**Crystals of space group P-6m2 that contain chlorine compared by volume per atom and formation energy**

Each row is one of 9 crystals of space group P-6m2 that contain chlorine, with its calculated volume per atom and formation energy. The method was rev-vdW-DF2, and the program was VASP.

| crystal | volume per atom (Å³) | formation energy (eV/atom) |
|---|---|---|
| Pd2NCl | 17.9 | 0.67 |
| Al2SbCl | 26.7 | -0.14 |
| TiWP2Cl2 | 17.3 | -0.15 |
| Ga2PCl | 28.7 | -0.32 |
| TaCrAs2Cl2 | 18.8 | -0.43 |
| VFeN2Cl2 | 15.3 | -0.47 |
| NbCrAs2Cl2 | 18.9 | -0.49 |
| Li4NCl | 12.6 | -0.73 |
| Ge3SnCl8 | 28.5 | -0.83 |

- No crystal in the table exceeds Ga2PCl in volume per atom, at 28.7 Å³. None falls below Li4NCl, at 12.6 Å³.
- No clear link between formation energy and volume per atom appears here.
- Of the crystals, 3 contain nitrogen. Their mean volume per atom is 15.3 Å³, against 23.1 Å³ for the others.